For 11 point defects in crystals that contain iron, the density of states near the Fermi level and maximum atomic spin moment given in the table were obtained from HSE06 calculations performed with the unnamed plane-wave code. The crystal structures used in these calculations had previously been relaxed at the PBEsol level.

```
crystal   crystal structure                                              defect  DOS within 0.4 eV of the Fermi level (states/eV per atom)  max. spin moment of an atom (μB)
Fe6Ge2B               P-62m         Fe vacancy (13-fold site), cell of 26 atoms                                                      0.315                               2.8
Fe5SiB2              I4/mcm                          Al-doped, cell of 32 atoms                                                      0.283                               2.8
Fe11Si5               Pm-3m                          Ni-doped, cell of 32 atoms                                                      0.372                               3.0
Fe                      fcc          close pair of Ir dopants, cell of 27 atoms                                                      0.486                               3.0
Fe2Co3Ge              P-3m1                          Ni-doped, cell of 36 atoms                                                      0.102                               3.3
FeCo2Si             Heusler                          Al-doped, cell of 32 atoms                                                      0.111                               3.3
Zr6Al2Fe              P-62m  Fe-on-Zr antisite (13-fold site), cell of 27 atoms                                                      0.721                               3.4
Fe3Ge              P6_3/mmc                          Mn-doped, cell of 24 atoms                                                      0.364                               3.5
FeNi3            Cu3Au type                          Mg-doped, cell of 32 atoms                                                      0.216                               3.5
FeNiPt2              P4/mmm                                              25% Co                                                      0.255                               3.7
FePd3            Cu3Au type                          Cu-doped, cell of 32 atoms                                                      0.350                               3.8
```

The data do not reveal a clear dependence of the maximum atomic spin moment on the density of states near the Fermi level. Among the crystals in the table, the Fe-on-Zr antisite in Zr6Al2Fe has the highest density of states near the Fermi level (0.721 states/eV per atom), whereas Ni-doped Fe2Co3Ge has the lowest (0.102 states/eV per atom).